For 15 crystals that contain tin I computed the mean nearest-neighbour distance and density with revPBE+D3(BJ) in CP2K 2026.2, and the results are collected in the table below. The mean atomic mass in the table is not a calculated result but follows directly from the formula.

| crystal | structure | mean nearest-neighbour distance (Å) | mean atomic mass (u) | density (g/cm³) |
|---|---|---|---|---|
| Sn3N4 | Fd-3m | 2.13 | 58.9 | 7.299 |
| GeSn3O8 | C222 | 1.99 | 46.4 | 5.783 |
| Rb2SnPbI6 | P4/mmm | 3.37 | 125.8 | 4.270 |
| SnC3 | P-6m2 | 1.85 | 38.7 | 4.370 |
| SnS2 | P6_3mc | 2.59 | 60.9 | 4.673 |
| SnO2 | Imma | 1.98 | 50.2 | 3.877 |
| BaGe2Sn | Cmcm | 2.92 | 100.3 | 6.118 |
| SnO2 | I4_1/amd | 2.09 | 50.2 | 5.858 |
| SnO2 | rutile | 2.08 | 50.2 | 6.661 |
| GeSnSe2S2 | Cm | 2.52 | 68.9 | 5.307 |
| AuSn4 | Ccce | 2.88 | 134.4 | 8.950 |
| Sn2SeS3 | Pmc2_1 | 2.61 | 68.8 | 5.057 |
| MgSnS2 | P4/mmm | 2.75 | 51.8 | 4.143 |
| Rb2CdSnIBr5 | Pmmm | 3.06 | 92.8 | 4.090 |
| GeSnAsP | Cm | 2.54 | 74.3 | 6.036 |

On the whole, a higher mean atomic mass goes along with a larger mean nearest-neighbour distance in this set. One pair that goes against the trend is GeSnSe2S2 and MgSnS2. The mean atomic mass is 68.9 u for GeSnSe2S2 and 51.8 u for MgSnS2, while the mean nearest-neighbour distance is 2.52 Å and 2.75 Å, so the mean nearest-neighbour distance of GeSnSe2S2 is smaller despite its higher mean atomic mass. Looking at the mean nearest-neighbour distance, the extremes are Rb2SnPbI6 at 3.37 Å and SnC3 at 1.85 Å.